The values in the following table are the elastic constant C33 and band gap of 9 crystals that contain cadmium. I obtained them from PBEsol calculations carried out in the unnamed code.

```
crystal,structure,C33 (GPa),band gap (eV)
CdTiO3,R3c,174.53,2.5
MgCdS2,P-3m1,164.22,1.4
HfCdN2,I4_1/amd,193.40,0.6
Cd3TeSeS,P3m1,80.62,0.0
CdAu2GeTe4,I-42m,61.03,0.0
La2CdCu,P4/mmm,63.94,0.0
HgCdSe2,P3m1,81.31,0.0
Cd4HgTe3Se2,R3m,71.55,0.0
Zn2CdCu,P4/mmm,96.52,0.0
```

A larger band gap mostly goes with a higher elastic constant C33 in this table. The elastic constant C33 of CdTiO3 is lower than that of HfCdN2 (174.53 GPa against 193.40 GPa), even though CdTiO3 has the larger band gap (2.5 eV against 0.6 eV). The 3 crystals that contain tellurium have a mean elastic constant C33 of 71.07 GPa. The others average 128.99 GPa. The elastic constant C33 ranges from 61.03 GPa for CdAu2GeTe4 to 193.40 GPa for HfCdN2. Whether all of these crystals can actually be made is not something such calculations reveal, and some exist only on paper.